Using r2SCAN within GPAW, we calculated the band gaps of 16 crystals of space group R3. The results are collected in the table. All calculations were performed on structures previously relaxed at the PBE level. Unlike the other columns, the mean atomic mass is determined by the formula alone and not by the calculations.

```
crystal     mean atomic mass (u)  band gap (eV)
YAl2InO6                   35.37          3.903
AlIn3O6                    46.74          2.161
BaScAlB2O7                 28.57          4.999
Co3PtSi4                   60.53          0.000
Ru4SiGe3                   81.28          0.180
TaNbAg2O6                  58.56          2.319
LiTa2AgO6                  57.27          2.678
Al5BN6                     19.15          4.948
Na2TaNbO6                  41.58          3.140
Al5InN6                    27.81          3.371
NaLiMgC2O6                 15.84          4.883
InB2P3                     38.23          0.674
Ca2ZrHfS6                  54.22          1.936
Mg2TiGeO6                  26.51          3.640
LiTa2CuO6                  52.84          1.252
LiTa2AuO6                  66.18          1.911
```

The data indicate an inverse tendency: where the mean atomic mass is higher, the band gap is mostly smaller. This tendency is not without exceptions. Although TaNbAg2O6 has the higher mean atomic mass (58.56 u against 38.23 u for InB2P3), its band gap of 2.319 eV is larger than that of InB2P3, 0.674 eV. In the series LiTa2CuO6 1.252 eV, LiTa2AgO6 2.678 eV, LiTa2AuO6 1.911 eV, where a single element is replaced by the next member of its group, the band gap does not change monotonically. For the 5 entries that contain aluminium, the mean band gap amounts to 3.876 eV, as against 2.056 eV for the rest. Of all entries, BaScAlB2O7 shows the largest band gap, 4.999 eV, whereas the band gap of Co3PtSi4, 0.000 eV, is the smallest.